We calculate the density of states near the Fermi level and volume per atom of 16 crystals that contain palladium. We use LDA and run the calculations in GPAW. The table below shows the results. We list the mean atomic mass for comparison. It comes from the formula, not from the calculations. Keep in mind that calculations of this kind cannot tell us whether every crystal here can be made. Some are only known on paper.

\begin{tabular}{lrrrr}
\hline
crystal & structure & mean atomic mass (u) & DOS within 0.2 eV of the Fermi level (states/eV per atom) & volume per atom (Å³) \\
\hline
PdSi & Pnma & 67.25 & 0.229 & 14.3 \\
MgZnPd2 & Heusler & 75.63 & 0.420 & 14.0 \\
Pd3Te & Fm-3m & 111.72 & 0.430 & 15.9 \\
Ni2PdPtSi4 & Pm & 66.40 & 0.317 & 13.1 \\
Pd3Sn & P-6m2 & 109.49 & 0.730 & 16.1 \\
PdB & Pnma & 58.62 & 0.406 & 10.0 \\
Mg2ZnPd & P4/mmm & 55.10 & 0.289 & 15.6 \\
LaGa3Pd & I-4m2 & 90.90 & 0.415 & 18.7 \\
TiNi2PdSi4 & Pm & 48.00 & 0.565 & 13.1 \\
PdIrSi2 & Pmc2\_1 & 88.70 & 0.199 & 14.1 \\
LuInPd2 & Heusler & 125.66 & 0.451 & 17.5 \\
NiPdSiGe & Pmc2\_1 & 66.46 & 0.246 & 13.5 \\
MgPd & CsCl type & 65.36 & 0.421 & 15.0 \\
PdBi2 & I4/mmm & 174.79 & 0.417 & 23.5 \\
CoPdO2 & R-3m & 49.34 & 0.177 & 9.8 \\
MnPdSb & half-Heusler & 94.37 & 0.234 & 18.5 \\
\hline
\end{tabular}

Crystals with a higher mean atomic mass mostly have a larger volume per atom as well. An exception is MgZnPd2 against Mg2ZnPd: MgZnPd2 has the higher mean atomic mass of the two (75.63 u against 55.10 u), yet its volume per atom of 14.0 Å³ is smaller than that of Mg2ZnPd (15.6 Å³). PdBi2 has the largest volume per atom in the table, at 23.5 Å³. CoPdO2 has the smallest, at 9.8 Å³.